Maximum zone-centre phonon frequency without LO shift, density and lattice parameter a for a set of crystals with the rock-salt structure

Below, 9 crystals with the rock-salt structure are listed together with their maximum zone-centre phonon frequency without LO shift, density and lattice parameter a. All values were obtained from calculations with GFN1-xTB in tblite 0.8.0.

| crystal | max. phonon at Γ, no LO shift (cm⁻¹) | density (g/cm³) | a (Å) |
|---|---|---|---|
| VC | 434.15 | 6.0 | 4.12 |
| GaAs | 105.06 | 6.1 | 5.40 |
| InP | 237.37 | 6.0 | 5.44 |
| AgCl | 126.04 | 5.5 | 5.58 |
| VN | 350.44 | 6.5 | 4.05 |
| AlP | 208.50 | 2.8 | 5.18 |
| AgI | 51.97 | 6.7 | 6.14 |
| AgBr | 64.78 | 6.2 | 5.86 |
| SiGe | 167.43 | 4.6 | 5.28 |

Values of lattice parameter a extend from 4.05 Å, calculated for VN, up to 6.14 Å, calculated for AgI. A general tendency is observed for the maximum zone-centre phonon frequency without LO shift to fall as the lattice parameter a rises. The tendency is not followed by InP and SiGe. Although the lattice parameter a of InP is larger (5.44 Å against 5.28 Å), its maximum zone-centre phonon frequency without LO shift is higher than that of SiGe (237.37 cm⁻¹ against 167.43 cm⁻¹). A steady rise of the lattice parameter a is found along the series AgCl 5.58 Å, AgBr 5.86 Å, AgI 6.14 Å, where only one element changes down a group.